# Computed mean nearest-neighbour distance and density for crystals of space group P6_3/m

We calculated the mean nearest-neighbour distance and density of 10 crystals of space group P6_3/m with PET-OMat-S, using UPET, and the results are given below.

```
crystal,mean nearest-neighbour distance (Å),density (g/cm³)
LaH3O3,1.1996,4.33
Li2CO3,1.5457,2.20
Si3N4,1.7442,3.13
V3S4,2.3425,3.99
Ge3P4,2.3716,3.36
TlFe3S3,2.4456,5.80
Ge3As4,2.5165,4.45
TlFe3Se3,2.6030,6.62
AcCl3,3.0548,4.66
AcBr3,3.2128,5.59
```

At the top of the range in density stood TlFe3Se3 with 6.62 g/cm³, and at the bottom Li2CO3 with 2.20 g/cm³. Crystals with a higher density mostly had a larger mean nearest-neighbour distance as well. One exception was LaH3O3: its density was higher than that of Si3N4 (4.33 g/cm³ against 3.13 g/cm³), yet its mean nearest-neighbour distance was smaller (1.1996 Å against 1.7442 Å). TlFe3S3 and AcCl3 likewise departed from the tendency. With 5.80 g/cm³, TlFe3S3 had a higher density than AcCl3, which had 4.66 g/cm³, but the mean nearest-neighbour distance of TlFe3S3 (2.4456 Å) was smaller than that of AcCl3 (3.0548 Å).